Tabulated shear modulus, longitudinal speed of sound, elastic constant C12 and elastic constant C11 of crystals that contain oxygen

The table below lists the shear modulus, longitudinal speed of sound, elastic constant C12 and elastic constant C11 of 7 crystals that contain oxygen, as calculated with PBEsol+D3 in SIESTA 5.4.2.

| crystal | structure | shear modulus (GPa) | longitudinal speed of sound (km/s) | C12 (GPa) | C11 (GPa) |
|---|---|---|---|---|---|
| ZnGa2O4 | spinel | 81.1 | 7.017 | 159.72 | 265.0 |
| AlGaIn2O6 | P-6m2 | 79.5 | 6.859 | 149.63 | 273.4 |
| ZnIn2SnO6 | R3 | 61.2 | 5.892 | 148.84 | 283.3 |
| ZnIn2O4 | spinel | 59.4 | 5.922 | 123.72 | 218.4 |
| MgGaInO4 | R3m | 57.3 | 6.472 | 133.71 | 231.5 |
| ZnO | P4_2/mnm | 28.4 | 5.671 | 121.34 | 146.2 |
| KBiO3 | R-3 | 23.8 | 3.976 | 68.50 | 120.5 |

In general, crystals with a higher elastic constant C12 also have a higher longitudinal speed of sound, although the relation is not strict. One exception is ZnIn2SnO6, compared with ZnIn2O4. Although the elastic constant C12 of ZnIn2SnO6 is higher (148.84 GPa against 123.72 GPa), its longitudinal speed of sound (5.892 km/s) is lower than that of ZnIn2O4 (5.922 km/s).

The longitudinal speed of sound ranges from 3.976 km/s for KBiO3 to 7.017 km/s for ZnGa2O4. Separating the 3 crystals that contain gallium from the rest gives mean longitudinal speeds of sound of 6.783 km/s and 5.365 km/s, respectively.